**A table of crystals that contain arsenic with their formation energies**

Calculations with r2SCAN in GPAW 26.7.0 supply the formation energies of 9 crystals that contain arsenic, and these values make up the table below. The mean atomic mass requires no calculation of the kind described above, since it is fixed by the formula.

| crystal | structure | mean atomic mass (u) | formation energy (eV/atom) |
|---|---|---|---|
| CaCuAs | P4/nmm | 59.52 | −0.8518 |
| Al5SbAs3P | Cm | 51.24 | −0.5617 |
| Al2InAs2N | I-4m2 | 55.44 | −0.4715 |
| AlIn6Sb2As5 | Cm | 95.29 | −0.3594 |
| Cd2Sn2As3P | C2 | 89.75 | −0.1996 |
| ZnSnSbAs | I2_12_12_1 | 95.19 | −0.1657 |
| In2SbAs | P-6m2 | 106.58 | −0.0581 |
| HgAs2 | I4_122 | 116.81 | 0.0105 |
| AlGaInSb2As | C222 | 88.33 | 0.0430 |

A general tendency may be observed here: the higher the mean atomic mass, the higher, as a rule, the formation energy. Consider, as a counterexample, AlIn6Sb2As5 and AlGaInSb2As. The mean atomic mass is 95.29 u for AlIn6Sb2As5 and 88.33 u for AlGaInSb2As, whereas the formation energy is −0.3594 eV/atom and 0.0430 eV/atom, so the formation energy of AlIn6Sb2As5 is lower despite its higher mean atomic mass.